## Survey of crystals that contain iron: net spin moments per atom

Calculations with TPSS in Quantum ESPRESSO 7.5 give the net spin moments per atom of the 11 crystals that contain iron listed below. All calculations start from structures that had been relaxed with PBEsol. Mean atomic masses are given by the formula of each crystal and are not results of the calculations.

```
crystal	net moment per atom (μB)	mean atomic mass (u)
Mg3FeF8 (Cmmm)	0.3	23
TiFeO3 (R3c)	0.8	30
MnFeO3 (R3c)	1.5	32
FeNiB2 (Amm2)	0.3	34
Fe3NiB2 (Fmm2)	1.1	41
FeNiB (Ima2)	0.8	42
FeCu (P4/mmm)	1.4	60
Fe3PtB2 (Fmm2)	1.2	64
Fe2Ni9Pt (P4/mmm)	0.9	70
Fe5Ni2Pt3 (P4/mmm)	1.7	98
FePt (P4/mmm)	1.7	125
```

As a rule, though not without exceptions, a larger net spin moment per atom goes with a higher mean atomic mass in this table. MnFeO3 and Fe2Ni9Pt go against the tendency. With 1.5 μB against 0.9 μB, the net spin moment per atom of MnFeO3 is larger, while its mean atomic mass, 32 u, is lower than that of Fe2Ni9Pt, 70 u.